## Values of volume per atom, band gap and density in crystals of space group Pnma that contain tellurium

Here are 8 crystals of space group Pnma that contain tellurium with their volume per atom, band gap and density. The values were calculated with PBE, using GPAW. The mean atomic mass is not a result of the calculations. It follows directly from the formula.

```
crystal  mean atomic mass (u)  volume per atom (Å³)  band gap (eV)  density (g/cm³)
GeTe                   100.11                  27.6            0.5            6.024
TlAgTe                 146.62                  28.8            0.6            8.439
KNaTe                   63.23                  34.6            2.0            3.034
Na2Te                   57.86                  30.0            1.6            3.207
TeO3                    43.90                  12.2            1.2            5.952
ZnTeO4                  42.83                  14.0            1.1            5.076
P2Te3                   88.95                  28.3            0.3            5.224
ZrTe                   109.41                  24.6            0.0            7.400
```

- There is a tendency for a larger band gap to go with a lower density. It is a tendency, not a strict rule.
- Compare TlAgTe with P2Te3: the band gap is 0.6 eV for TlAgTe and 0.3 eV for P2Te3, so TlAgTe has the larger band gap. Even so, its density of 8.439 g/cm³ is higher than the 5.224 g/cm³ of P2Te3.
- The band gap ranges from 0.0 eV for ZrTe up to 2.0 eV for KNaTe.